## Zinc-doped crystals: density of states near the Fermi level, substitution energy and change in volume per atom

Below are 8 zinc-doped crystals with their density of states near the Fermi level, substitution energy and change in volume per atom. Each value was calculated in the unnamed plane-wave code with HSE06.

| crystal | crystal structure | defect | DOS within 0.4 eV of the Fermi level (states/eV per atom) | substitution energy (eV) | change in volume (%) |
|---|---|---|---|---|---|
| TiAl3 | Cu3Au type | Zn-doped, cell of 32 atoms | 0.42 | -0.14 | -0.30 |
| TaC | rock salt | Zn-doped, cell of 54 atoms | 0.23 | 3.66 | -0.11 |
| AlPt2 | Pnma | Zn-doped, cell of 24 atoms | 0.28 | 1.48 | 0.07 |
| AlCo2Si2 | P-3m1 | Zn-doped, cell of 45 atoms | 0.26 | 1.28 | 0.14 |
| AlCuPt2 | P4/mmm | Zn-doped, cell of 32 atoms | 0.18 | 1.23 | 0.14 |
| TiAlCu2 | Heusler | Zn-doped, cell of 32 atoms | 0.31 | 0.46 | -0.20 |
| Ru | hcp | Zn-doped, cell of 36 atoms | 0.63 | 0.55 | 0.19 |
| MnB2 | P6/mmm | Zn-doped, cell of 24 atoms | 0.13 | 2.30 | 2.67 |

In most cases, the density of states near the Fermi level is lower where the substitution energy is higher. This is a tendency, not a rule. The trend does not hold for Zn-doped AlPt2 and Zn-doped AlCuPt2. Substitution energy: 1.48 eV for Zn-doped AlPt2, 1.23 eV for Zn-doped AlCuPt2. Density of states near the Fermi level: 0.28 states/eV per atom for Zn-doped AlPt2, 0.18 states/eV per atom for Zn-doped AlCuPt2. So Zn-doped AlPt2 has the higher substitution energy, but its density of states near the Fermi level is higher. Zn-doped Ru has the highest density of states near the Fermi level in the table, 0.63 states/eV per atom. Zn-doped MnB2 has the lowest density of states near the Fermi level, 0.13 states/eV per atom.

The defects listed have no charge. Their energies use the pure elements as the source and sink of atoms.